This table collects the elastic constant C12 and Young's modulus of 9 crystals of space group R3. The values come from PET-MAD-S 1.6 calculations carried out in UPET. The mean atomic mass follows directly from each formula and is not a calculated quantity.

| crystal | C12 (GPa) | Young's modulus (GPa) | mean atomic mass (u) |
|---|---|---|---|
| GaInO3 | 140.7 | 197.0 | 46.51 |
| Ru4SiGe3 | 109.3 | 178.2 | 81.28 |
| Al3GaPd4 | 97.4 | 164.2 | 72.04 |
| GePb6C5 | 46.2 | 102.6 | 114.66 |
| Na2VBiO6 | 92.1 | 95.4 | 40.19 |
| NaLiVBiO6 | 84.8 | 86.8 | 38.58 |
| Mg3Zn3Se2S4 | 47.0 | 63.4 | 46.27 |
| Pt4Pb7Sb | 68.8 | 36.1 | 196.04 |
| Li3SI | 13.6 | 35.2 | 35.96 |

The highest Young's modulus in the table belongs to GaInO3 (197.0 GPa), the lowest to Li3SI (35.2 GPa). Where the elastic constant C12 is higher, the Young's modulus is mostly higher too. Compare NaLiVBiO6 and GePb6C5. The elastic constant C12 is higher for NaLiVBiO6 (84.8 GPa) than for GePb6C5 (46.2 GPa), while the Young's modulus is lower for NaLiVBiO6 (86.8 GPa) than for GePb6C5 (102.6 GPa).